Calculated density of states near the Fermi level and Fermi velocity of crystals that contain silver

The following values of density of states near the Fermi level and Fermi velocity were calculated for 12 crystals that contain silver with PBE, using FLEUR MaX-R8.1. The calculations used structures previously relaxed with LDA. No calculation is involved in the mean atomic mass, which is determined by the formula.

| crystal | mean atomic mass (u) | DOS within 0.2 eV of the Fermi level (states/eV per atom) | mean Fermi velocity (×10⁵ m/s) |
|---|---|---|---|
| Li2AgSn (Heusler) | 60.1 | 0.27 | 11.160 |
| Li2AgSb (Heusler) | 60.9 | 0.28 | 6.635 |
| Mg2AgAu (Heusler) | 88.4 | 0.26 | 12.925 |
| Ca2AgAu (Heusler) | 96.2 | 0.64 | 6.662 |
| ZnAg3 (Cmmm) | 97.2 | 0.23 | 11.429 |
| Ag3Pd (Cmmm) | 107.5 | 0.30 | 9.049 |
| Ag3Pt (Cmmm) | 129.7 | 0.31 | 8.199 |
| Ag3Au (Cmmm) | 130.1 | 0.27 | 12.130 |
| Cd2AgAu (Heusler) | 132.4 | 0.24 | 14.827 |
| Ag3Bi (P-6m2) | 133.1 | 0.36 | 8.894 |
| AgAuSb2 (Cmmm) | 137.1 | 0.39 | 12.173 |
| Hf2InAg (P4mm) | 144.9 | 0.64 | 3.683 |

As a rule, though with exceptions, the crystals with a higher Fermi velocity have a lower density of states near the Fermi level. The tendency does not hold for AgAuSb2 and Li2AgSb. Although AgAuSb2 has the higher Fermi velocity, 12.173 ×10⁵ m/s compared with 6.635 ×10⁵ m/s, its density of states near the Fermi level of 0.39 states/eV per atom is higher than the 0.28 states/eV per atom of Li2AgSb.